Listed below are 12 crystals that contain sulfur with their maximum zone-centre phonon frequency without LO shift and mean nearest-neighbour distance, as obtained from PBE+D3(BJ) calculations in CP2K.

```
crystal     structure  max. phonon at Γ, no LO shift (cm⁻¹)  mean nearest-neighbour distance (Å)
HgSO4           F-43m                                1065.7                                 1.61
Li3SI              R3                                 527.0                                 2.49
Al4Se3S          P3m1                                 474.4                                 2.42
Ge2SeS3          P3m1                                 388.5                                 2.45
ZnHgS2         P6_3mc                                 333.4                                 2.39
Sb2S3            R-3m                                 292.2                                 2.72
CdHgS2           P3m1                                 286.5                                 2.56
LiAgS    half-Heusler                                 279.4                                 2.55
CdPbS2           P3m1                                 269.7                                 2.63
AgBiS2           R-3m                                 251.1                                 2.77
AgSbS2           R-3m                                 250.4                                 2.74
K8SeS3          Pm-3m                                 182.4                                 3.20
```

Of all entries, HgSO4 has the highest maximum zone-centre phonon frequency without LO shift, at 1065.7 cm⁻¹, and K8SeS3 the lowest, at 182.4 cm⁻¹. A tendency is seen for the mean nearest-neighbour distance to be smaller where the maximum zone-centre phonon frequency without LO shift is higher. One deviation is found for Li3SI and ZnHgS2. The maximum zone-centre phonon frequency without LO shift is 527.0 cm⁻¹ for Li3SI and 333.4 cm⁻¹ for ZnHgS2, while the mean nearest-neighbour distance is 2.49 Å and 2.39 Å, so the mean nearest-neighbour distance of Li3SI is larger despite its higher maximum zone-centre phonon frequency without LO shift. The 3 crystals that contain mercury have a mean maximum zone-centre phonon frequency without LO shift of 561.9 cm⁻¹, the remaining ones a mean of 323.9 cm⁻¹.